Computed distance to the site's neighbours, density of states near the Fermi level and change in volume per atom across point defects in crystals that contain hafnium

Calculations with PBEsol in Quantum ESPRESSO 7.5 give the distance to the site's neighbours, density of states near the Fermi level and change in volume per atom of 15 point defects in crystals that contain hafnium, collected in the table below.

```
crystal,crystal structure,defect,mean distance to neighbours (Å),DOS within 0.4 eV of the Fermi level (states/eV per atom),change in volume (%)
Zr3Hf2Pb,P-6m2,8.33% Ti,3.15,0.924,-0.94
HfReSi,P-62m,11.1% Ga,2.70,0.369,0.48
HfTiSi4,Amm2,25% Ga,2.67,0.292,2.34
Hf2TiIrSi4,Pm,12.5% Zr,2.65,0.468,0.31
Zr2HfTi2N5,R3m,20% S,2.58,0.441,10.04
ZrHf5N6,C2/m,16.7% Se,2.58,0.340,10.96
ZrHf3CN3,R3m,"Se-doped, cell of 32 atoms",2.49,0.284,3.41
HfB2,P6/mmm,"Nb-doped, cell of 24 atoms",2.48,0.140,-0.97
Hf3Al2WC2,P3m1,12.5% Si,2.41,0.337,3.47
Hf3NbN4,C2/m,16.7% Na,2.31,0.216,0.11
HfNb2CN2,P-3m1,"Na-doped, cell of 24 atoms",2.29,0.280,-0.22
Zr5HfN6,Pmmm,"C-doped, cell of 24 atoms",2.27,0.295,0.69
ZrHf2N2,R3m,"C-doped, cell of 35 atoms",2.26,0.477,0.35
Hf2NbVC4,Pmmm,6.25% N,2.26,0.342,-0.19
ZrHf7N8,P-6m2,12.5% C,2.25,0.238,1.03
```

Looking at change in volume per atom alone, ZrHf5N6 with 16.7% Se leads with 10.96 %, and Nb-doped HfB2 trails with -0.97 %. No clear pattern links distance to the site's neighbours and change in volume per atom among these crystals.